We calculate change in volume per atom and distance to the site's neighbours for 11 point defects in crystals that contain tellurium with PBE+D3(BJ), using GPAW, and list them below.

```
crystal     crystal structure                      defect  change in volume (%)  mean distance to neighbours (Å)
In4TeSe2S                P3m1                       25% P                  -1.1                           2.4975
CrSiTe3                   R-3  Al-doped, cell of 30 atoms                  -1.8                           2.5487
Ga3InTe4                 P3m1                      25% Cl                   0.0                           2.5919
Ga2TeSe                  P3m1  Ge-doped, cell of 32 atoms                   0.2                           2.6647
Sn2TeSeS2                P3m1  In-doped, cell of 24 atoms                  -1.6                           2.6931
Mo4Te2SeS5               P3m1                      25% Bi                   8.3                           2.7085
GaIn3TeSe3               P3m1  Ge-doped, cell of 32 atoms                  -0.7                           2.7135
IrTe2               CdI2 type  Si-doped, cell of 27 atoms                   0.7                           2.7224
Mo2TeSe2S                P3m1                    12.5% Sb                   3.5                           2.8176
W3MoTe4Se4               Pmm2                    12.5% Bi                   0.3                           2.8655
BiSbTe3                  R-3m   I-doped, cell of 30 atoms                   1.1                           3.2209
```

The change in volume per atom ranges from -1.8 % for Al-doped CrSiTe3 to 8.3 % for Mo4Te2SeS5 with 25% Bi. A larger distance to the site's neighbours mostly goes with a larger change in volume per atom. Compare W3MoTe4Se4 with 12.5% Bi with Mo4Te2SeS5 with 25% Bi: the distance to the site's neighbours of W3MoTe4Se4 with 12.5% Bi is larger at 2.8655 Å (against 2.7085 Å), but its change in volume per atom of 0.3 % is smaller than the 8.3 % of Mo4Te2SeS5 with 25% Bi. The crystals In-doped Sn2TeSeS2 and Mo4Te2SeS5 with 25% Bi have nearly the same distance to the site's neighbours, 2.6931 Å and 2.7085 Å, but clearly different changes in volume per atom, -1.6 % and 8.3 %. Crystals that contain molybdenum (3 in the table) average 4.0 % in change in volume per atom, against -0.4 % for the others.